Films that contain lithium: minimum direct gap, electron affinity and ionisation energy

Collected here are 6 films that contain lithium together with their minimum direct gap, electron affinity and ionisation energy, as calculated in VASP with TPSS. The crystal structures had been relaxed beforehand with a different method, PBE.

| crystal | crystal structure | film | minimum direct gap (eV) | electron affinity (eV) | ionisation energy (eV) |
|---|---|---|---|---|---|
| Li3Sb(110) | Fm-3m | 18.5 Å | 1.047 | 2.93 | 3.922 |
| Li2S(111) | antifluorite | 6.6 Å | 3.749 | 1.03 | 4.779 |
| LiI(10-10) | wurtzite | 15.8 Å | 4.684 | 1.97 | 6.653 |
| LiTaO3(11-20) | R3c | 10.4 Å | 3.553 | 3.11 | 6.665 |
| Li2BrCl(110) | P4/mmm | 16.0 Å | 5.631 | 1.33 | 6.947 |
| LiBiO3(11-20) | R-3c | 8.2 Å | 0.272 | 6.99 | 7.259 |

Crystals with a larger electron affinity tend to have a smaller minimum direct gap. Not every pair fits, however. Compared with Li2S(111), LiI(10-10) has the larger electron affinity, 1.97 eV against 1.03 eV, and still its minimum direct gap of 4.684 eV is larger than the 3.749 eV of Li2S(111).